### Crystals of three elements with their computed Fermi velocity and density of states near the Fermi level

This entry collects 13 crystals of three elements. For each one, the Fermi velocity and density of states near the Fermi level were calculated with revPBE, and the runs were done in Quantum ESPRESSO 7.5. Be aware that the structures were not relaxed with the same method. The relaxation was done earlier with PBEsol.

```
crystal,structure,mean Fermi velocity (×10⁵ m/s),DOS within 0.2 eV of the Fermi level (states/eV per atom)
GeSiC2,Pmm2,7.6,0.25
TiWN,P3m1,5.4,0.40
Al2NiRu,P4/mmm,5.3,0.35
TaCrN2,R-3m,5.1,0.50
TiPtSi2,Pmmm,4.6,0.54
TiIrSi2,Pmmm,4.4,0.53
CaFeO2,P4/mmm,3.7,0.45
CdFeO2,P4/mmm,3.5,0.51
FeNiIr2,P-6m2,3.3,1.06
NiReBi,half-Heusler,3.0,1.01
MgCuO2,P-6m2,3.0,0.44
FeNi2Pt,Cmmm,2.9,1.00
Mn2NF,R-3m,2.1,0.73
```

At 1.06 states/eV per atom, FeNiIr2 tops the table in density of states near the Fermi level, while GeSiC2 sits at the bottom with 0.25 states/eV per atom. Looking down the table, you will see that a lower Fermi velocity mostly comes with a higher density of states near the Fermi level, although not in every case. TiPtSi2 runs against this trend. Its density of states near the Fermi level is higher than that of MgCuO2 (0.54 states/eV per atom against 0.44 states/eV per atom), yet its Fermi velocity is higher (4.6 ×10⁵ m/s against 3.0 ×10⁵ m/s). If you separate out the 4 crystals that contain nickel, their mean density of states near the Fermi level comes to 0.85 states/eV per atom. The remaining crystals have a mean of 0.48 states/eV per atom.